Crystals of space group P4/mmm that contain tellurium: Grüneisen parameter, band gap, heat capacity at 300 K and shear modulus

Here are calculated Grüneisen parameter, band gap, heat capacity at 300 K and shear modulus for 10 crystals of space group P4/mmm that contain tellurium. The calculations were done with PBEsol in Quantum ESPRESSO.

| crystal | Grüneisen parameter at 300 K | band gap (eV) | isobaric heat capacity at 300 K (J/(K·mol of atoms)) | shear modulus (GPa) |
|---|---|---|---|---|
| Sr2TeSe | 1.57 | 1.70 | 24.9 | 24.9 |
| La2PTe | 1.74 | 0.00 | 24.7 | 38.3 |
| BaSrTe2 | 1.48 | 1.45 | 25.1 | 19.4 |
| Ca2TeSe | 1.60 | 1.50 | 24.6 | 29.2 |
| Ba2TeS | 2.03 | 1.54 | 25.3 | 21.2 |
| CaPbTe2 | 2.28 | 0.91 | 25.6 | 23.8 |
| Ba2TeSe | 1.58 | 1.55 | 25.1 | 20.0 |
| K4TeSe | 1.27 | 2.05 | 25.2 | 7.8 |
| SnPbTe2 | 2.40 | 0.00 | 25.8 | 29.3 |
| La2TeS | 1.97 | 0.00 | 25.0 | 31.6 |

Shear modulus ranges from 7.8 GPa for K4TeSe up to 38.3 GPa for La2PTe. Where the shear modulus is higher, the band gap is usually smaller.

One exception is Sr2TeSe: its shear modulus is higher than that of BaSrTe2 (24.9 GPa against 19.4 GPa), yet its band gap is larger (1.70 eV against 1.45 eV). Down the group, the shear modulus falls each time: Ca2TeSe 29.2 GPa, Sr2TeSe 24.9 GPa, Ba2TeSe 20.0 GPa. Band gaps calculated with PBEsol are usually smaller than measured ones.